For each of 11 crystals of three elements the table gives mean nearest-neighbour distance and longitudinal speed of sound from MACE-MPA-0 calculations run in MACE 0.3.16.

| crystal | mean nearest-neighbour distance (Å) | longitudinal speed of sound (km/s) |
|---|---|---|
| ZnNi2Pt3 (C2/m) | 2.63 | 4.4 |
| Ni2PdPt (P4mm) | 2.55 | 4.9 |
| NiPdGe (Amm2) | 2.42 | 4.7 |
| La2GaCu (P4/mmm) | 3.19 | 3.4 |
| Si5GeSn2 (Cm) | 2.46 | 5.2 |
| Fe2PdRu (P4/mmm) | 2.60 | 5.1 |
| TiCo8Mo3 (P-4m2) | 2.45 | 5.6 |
| VCrP2 (Imm2) | 2.34 | 7.5 |
| Ca4SbAs (I4mm) | 3.11 | 4.6 |
| Nb6AlIn (Pm-3) | 2.63 | 5.1 |
| Hf3TiN4 (Pm-3m) | 2.24 | 6.3 |

In this table, a higher longitudinal speed of sound usually comes with a smaller mean nearest-neighbour distance. Not every pair fits. Although the longitudinal speed of sound of Fe2PdRu is higher than that of NiPdGe (5.1 km/s, 4.7 km/s), its mean nearest-neighbour distance, 2.60 Å, is larger than the 2.42 Å of NiPdGe. Of all entries, La2GaCu reaches the largest mean nearest-neighbour distance, 3.19 Å, while Hf3TiN4 has the smallest mean nearest-neighbour distance, 2.24 Å.